Table of electron affinity, minimum direct gap and ionisation energy for films with (010) faces

Here you'll find 9 films with (010) faces. For each, the electron affinity, minimum direct gap and ionisation energy were calculated with SCAN in VASP 6.6.1. These calculations start from structures that were relaxed with PBEsol beforehand.

```
crystal,crystal structure,film,electron affinity (eV),minimum direct gap (eV),ionisation energy (eV)
ZrHfO4(010),Pc,5.0 Å,3.7,4.0,7.58
KIO3(010),P2_1/m,12.7 Å,2.7,3.7,6.39
Mg2SeS(010),Pmmn,10.6 Å,2.7,3.1,5.31
CsI3(010),Pnma,17.0 Å,3.8,2.1,5.84
Bi3SbTe3Se3(010),Cm,4.2 Å,3.6,1.5,5.09
Zn3Hg2SeS4(010),Imm2,7.9 Å,4.3,1.2,5.50
GaIn4AsP4(010),Cm,6.2 Å,4.6,0.9,5.39
SiGe(010),Imm2,"19.4 Å, H-capped",3.9,0.7,4.49
NaLiSb2Se4(010),Cm,14.3 Å,4.5,0.4,4.92
```

The ionisation energy ranges from 4.49 eV for SiGe(010) up to 7.58 eV for ZrHfO4(010). The minimum direct gap and the ionisation energy mostly move together, so a larger minimum direct gap usually means a higher ionisation energy. Not every pair fits. The minimum direct gap of Mg2SeS(010) is larger than that of Zn3Hg2SeS4(010) (3.1 eV against 1.2 eV), and still the ionisation energy of Mg2SeS(010) is lower (5.31 eV against 5.50 eV).